# Table of maximum atomic spin moment and formation energy for crystals that contain molybdenum

For 14 crystals that contain molybdenum, we calculated the maximum atomic spin moment and formation energy with PBE, running GPAW. Here is what came out. The mean atomic mass is given by the formula of each crystal and is not an output of the calculations.

| crystal | max. spin moment of an atom (μB) | formation energy (eV/atom) | mean atomic mass (u) |
|---|---|---|---|
| Li4Fe3MoP4 (Amm2) | 1.4 | −0.59 | 34.60 |
| MoO2 (P4_2/mnm) | 1.8 | −1.75 | 42.65 |
| Fe2WMoO8 (P2) | 3.6 | −1.71 | 43.29 |
| VMoN2 (P3m1) | 0.3 | −0.74 | 43.73 |
| FeMo3N4 (P2/m) | 2.6 | −0.24 | 49.97 |
| IrRu2MoO8 (Pmmm) | 0.9 | −1.17 | 51.53 |
| Ba2VMoO6 (P4/mmm) | 1.1 | −2.50 | 51.75 |
| Al4Co2WMo (Pmm2) | 1.0 | −0.09 | 63.20 |
| Ti2TaCo8Mo (P3m1) | 1.0 | −0.20 | 70.34 |
| MnMo (R-3m) | 1.7 | 0.34 | 75.44 |
| TaCo6Mo (P4/mmm) | 0.2 | −0.13 | 78.81 |
| TaCo4Mo (F-43m) | 0.4 | −0.09 | 85.44 |
| Zr2InMo2Te8 (Imm2) | 0.1 | −0.49 | 116.15 |
| Ta4Co2WMo (P4/nmm) | 1.1 | −0.11 | 140.18 |

At the top end of the formation energy column is MnMo (0.34 eV/atom), and at the bottom end is Ba2VMoO6 (−2.50 eV/atom). As a rough rule here, the higher the formation energy, the higher the mean atomic mass.

A case that breaks the pattern is Li4Fe3MoP4 next to Ba2VMoO6. Its formation energy is higher, −0.59 eV/atom compared with −2.50 eV/atom, and still its mean atomic mass is lower, 34.60 u compared with 51.75 u. Averaged over the 4 crystals that contain oxygen, the formation energy is −1.78 eV/atom. The other crystals average −0.23 eV/atom.